## Data memo: band gap, formation energy and volume per atom of crystals of two elements

Scope: 10 crystals of two elements. Quantities: band gap, formation energy and volume per atom. Method: LDA+SOC, run in VASP 6.6.1. Unlike the other columns, the mean atomic mass is fixed by the formula alone.

```
crystal             band gap (eV)  formation energy (eV/atom)  volume per atom (Å³)  mean atomic mass (u)
CuSn2 (fluorite)             0.00                       0.001                  21.2                100.32
MgPd3 (Cu3Au type)           0.00                      -0.471                  14.5                 85.89
LaPd3 (Cu3Au type)           0.00                      -0.788                  17.4                114.54
AuSn2 (R-3m)                 0.00                      -0.167                  24.0                144.80
ScPd3 (Cu3Au type)           0.00                      -0.879                  14.9                 91.05
TiPd3 (Cu3Au type)           0.00                      -0.683                  14.1                 91.78
AgSn2 (R-3m)                 0.00                      -0.002                  24.1                115.10
IrRu (WC type)               0.00                      -0.031                  13.6                146.64
PtRu (WC type)               0.00                       0.130                  14.0                148.07
RhRu (WC type)               0.00                       0.028                  13.2                101.99
```

Of all entries, AgSn2 has the largest volume per atom (24.1 Å³). The smallest belongs to RhRu (13.2 Å³). In this table, the volume per atom and the formation energy show no clear relation.